VASP was used to calculate density, volume per atom and formation energy at the PBE level for 11 crystals of three elements, and the table reports the values obtained.

| crystal | density (g/cm³) | volume per atom (Å³) | formation energy (eV/atom) |
|---|---|---|---|
| Hf3SnO8 (I-42m) | 9.48 | 11.42 | −3.02 |
| Al2NiPt (Pmn2_1) | 9.08 | 14.06 | −0.76 |
| LuScN2 (P4/mmm) | 8.22 | 12.52 | −1.87 |
| ZnCdO2 (P4/mmm) | 7.17 | 12.15 | −1.05 |
| In3Cu3Sb2 (Pmm2) | 7.02 | 23.04 | 0.10 |
| BaMoO3 (cubic perovskite) | 6.92 | 13.50 | −2.39 |
| ZrAl2Pb (Pmm2) | 6.85 | 21.37 | −0.03 |
| Ti4NiCu5 (P4/mmm) | 6.74 | 13.98 | −0.05 |
| ZrSiGe (Fdd2) | 6.08 | 17.47 | −0.54 |
| CdNiSe2 (R3m) | 5.68 | 24.05 | −0.27 |
| TaVO5 (Pmc2_1) | 4.58 | 16.14 | −2.50 |

Crystals with a higher formation energy mostly have a larger volume per atom as well. Compare ZnCdO2 (formation energy −1.05 eV/atom, volume per atom 12.15 Å³) with TaVO5 (formation energy −2.50 eV/atom, volume per atom 16.14 Å³). Here the crystal with the higher formation energy has the smaller volume per atom. Of the crystals in the table, 4 contain oxygen. Their mean volume per atom is 13.30 Å³, compared with 18.07 Å³ for the others. Volume per atom ranges from 11.42 Å³ for Hf3SnO8 to 24.05 Å³ for CdNiSe2.

Calculated densities with PBE are usually slightly too low, because the volumes are slightly larger than measured.